# Volume per atom and density of crystals of two elements

Listed are 9 crystals of two elements and their volume per atom and density. The calculations used rVV10 and were carried out in VASP. Unlike the other columns, the mean atomic mass needs no calculation. The formula fixes it.

| crystal | structure | mean atomic mass (u) | volume per atom (Å³) | density (g/cm³) |
|---|---|---|---|---|
| H11C19 | P2_1/c | 8.0 | 10.1 | 1.31 |
| GeI2 | R-3m | 108.8 | 36.9 | 4.90 |
| SnCl2 | CdI2 type | 63.2 | 29.8 | 3.52 |
| SnO2 | rutile | 50.2 | 12.7 | 6.54 |
| AlN | wurtzite | 20.5 | 10.7 | 3.17 |
| HfO2 | Pca2_1 | 70.2 | 11.4 | 10.21 |
| Bi2Te3 | R3m | 160.2 | 36.9 | 7.22 |
| CaSi2 | P4_332 | 32.1 | 21.8 | 2.45 |
| V3Ga | Pm-3n | 55.6 | 13.8 | 6.68 |

Crystals with a higher density tend to have a higher mean atomic mass as well. Not every crystal fits. SnO2 has the higher density (6.54 g/cm³, against 3.52 g/cm³ for SnCl2) but the lower mean atomic mass (50.2 u, against 63.2 u). SnCl2 is less dense than SnO2 despite its heavier atoms. Each atom simply takes up more room, 29.8 Å³ against 12.7 Å³. HfO2 has the highest density in the table, 10.21 g/cm³. The lowest density belongs to H11C19, at 1.31 g/cm³.